### Crystals of space group P3m1: density and mean nearest-neighbour distance

This table holds density and mean nearest-neighbour distance of 20 crystals of space group P3m1. None of it is measured. I calculated everything with AM05 in Quantum ESPRESSO. The mean atomic mass follows from the formula alone.

```
crystal     mean atomic mass (u)  density (g/cm³)  mean nearest-neighbour distance (Å)
ZnSiN2                      30.4            4.823                               1.7814
InBAsN                      53.6            6.043                               1.8378
InBSbN                      65.3            6.372                               1.8903
GaInN2                      53.1            6.560                               1.9967
YGaN2                       46.7            5.280                               2.0222
ZrGeC2                      47.0            5.529                               2.0291
LaAlO3                      42.8            5.364                               2.0441
MgCd3O4                     53.2            5.756                               2.1148
Be3HgSeS3                   50.3            4.807                               2.1666
In2PN                       68.7            5.652                               2.2658
MgZnS2                      38.5            3.044                               2.3555
CdZnS2                      60.5            4.553                               2.3769
MgZn3Se4                    67.0            4.761                               2.4570
Mg3HgSeS3                   56.1            3.819                               2.4847
Al4BiAs3                    67.7            4.488                               2.4991
Cd6TeS5                     80.2            5.048                               2.5492
In2AsP                      83.9            5.178                               2.5758
In3As2P                     87.5            5.298                               2.5964
In3SbAs2                   102.7            5.584                               2.6699
MgBeHg2Te4                 118.1            6.199                               2.6814
```

A larger mean nearest-neighbour distance tends to go with a higher mean atomic mass, though not in every case. Compare MgZnS2 and InBSbN. The mean nearest-neighbour distance of MgZnS2 is larger (2.3555 Å against 1.8903 Å), but its mean atomic mass, 38.5 u, is lower than that of InBSbN, 65.3 u. MgBeHg2Te4 has the largest mean nearest-neighbour distance in the table, 2.6814 Å. ZnSiN2 has the smallest, 1.7814 Å.